**Maximum atomic spin moments for a set of crystals that contain cadmium**

Here we list maximum atomic spin moments for 7 crystals that contain cadmium. The calculations used LDA and were run in CP2K 2026.2. The crystal structures were relaxed with PBE before these calculations. The mean atomic mass is not a calculated result. It follows from the formula.

```
crystal     structure  mean atomic mass (u)  max. spin moment of an atom (μB)
Zn2Cd3CuO6       P3m1                 52.29                             0.000
Al4CdCuO8       F-43m                 29.42                             0.591
CdNiO2         P4/mmm                 50.78                             1.320
CdFeO2         I4_122                 50.06                             2.889
CdFe2O4        spinel                 41.16                             4.109
Mn5CdS6          C2/m                 48.29                             4.518
MnCdTe2           R3m                105.64                             4.772
```

The largest maximum atomic spin moment belongs to MnCdTe2 (4.772 μB). The smallest maximum atomic spin moment belongs to Zn2Cd3CuO6 (0.000 μB). The mean atomic mass does not follow the maximum atomic spin moment in any clear way in these data.